### Calculated minimum direct gaps of crystals of space group P6_3mc

The minimum direct gaps of 15 crystals of space group P6_3mc are given below. These values come from calculations with LDA in GPAW. The mean atomic masses require no calculation. They are taken from the formulas.

```
crystal	minimum direct gap (eV)	mean atomic mass (u)
NbAlC2	0.384	36
MgI2	3.605	93
SnSeS	0.752	77
HfS2	1.712	81
NaSnP	1.263	58
K5AuBiP	0.468	79
ZnIn2S4	0.283	60
SiGe3	0.166	61
TaAlC2	1.028	58
SnS2	1.254	61
GaS	1.569	51
Al2SeS	2.225	41
GaInSe2	0.377	86
VAlC2	0.805	25
KSnSb	0.371	93
```

Now we compare the minimum direct gap with the mean atomic mass. In this table, no clear relation between them can be seen. Look at the column for the minimum direct gap. Its largest entry, 3.605 eV, is that of MgI2. Its smallest entry, 0.166 eV, is that of SiGe3. The minimum direct gap hardly separates NbAlC2 from GaInSe2: 0.384 eV against 0.377 eV. The mean atomic mass separates them clearly: 36 u against 86 u. A group series is VAlC2 0.805 eV, NbAlC2 0.384 eV, TaAlC2 1.028 eV. Here one element moves down its group. The minimum direct gap, however, follows no steady trend.